**Band gap, electron affinity and ionisation energy of sheets that contain germanium, calculated**

Scope: 7 sheets that contain germanium. Quantities: band gap, electron affinity and ionisation energy. All were calculated with LDA in GPAW. The input structures had already been relaxed using rVV10.

\begin{tabular}{lrrrr}
\hline
crystal & form & band gap (eV) & electron affinity (eV) & ionisation energy (eV) \\
\hline
Al2Ge2Se5 & single layer & 0.2 & 5.42 & 5.60 \\
Cr2SiGeSe6 & single layer & 0.8 & 5.10 & 5.88 \\
GeSe & 4 layers & 0.9 & 4.06 & 4.97 \\
Ge2SeS & 4 layers & 1.1 & 3.90 & 5.02 \\
GeS & 4 layers & 1.4 & 3.86 & 5.22 \\
Ge3SnI8 & 3 layers & 1.8 & 3.93 & 5.69 \\
GeSnF4 & 2 layers & 3.7 & 2.89 & 6.60 \\
\hline
\end{tabular}

The electron affinity of Al2Ge2Se5 is the largest in the set (5.42 eV). The electron affinity of GeSnF4 is the smallest (2.89 eV). Sorting by band gap roughly reverses the order by electron affinity. A larger band gap mostly means a smaller electron affinity. Ge3SnI8 and Ge2SeS do not fit. With 1.8 eV against 1.1 eV, Ge3SnI8 has the larger band gap. Its electron affinity, 3.93 eV, is nonetheless larger than that of Ge2SeS, 3.90 eV. Grouped by whether they contain selenium: mean electron affinity is 4.62 eV for the 4 that do and 3.56 eV for those that do not.